Maximum atomic spin moment and formation energy across crystals that contain fluorine

Values for maximum atomic spin moment and formation energy of 7 crystals that contain fluorine come from PBEsol calculations run in VASP. Some of these crystals exist only on paper, and calculations of this kind can't show which of them can be made.

| crystal | structure | max. spin moment of an atom (μB) | formation energy (eV/atom) |
|---|---|---|---|
| Rb3TiF6 | I4/mmm | 0.88 | -2.9677 |
| Sr2ScMnO5F | Pmmm | 2.67 | -2.9045 |
| Eu2Cl3F | Pn-3m | 6.68 | -2.6461 |
| KNaFeF4 | I4mm | 3.55 | -2.3464 |
| CrInF5 | Immm | 3.66 | -2.2543 |
| Ba2Fe2Se2OF2 | I4/mmm | 3.38 | -2.0042 |
| LiCu2F4 | spinel | 0.43 | -1.7211 |

Sorting by the formation energy does not sort the maximum atomic spin moment in any clear way. The largest maximum atomic spin moment belongs to Eu2Cl3F (6.68 μB) and the smallest to LiCu2F4 (0.43 μB).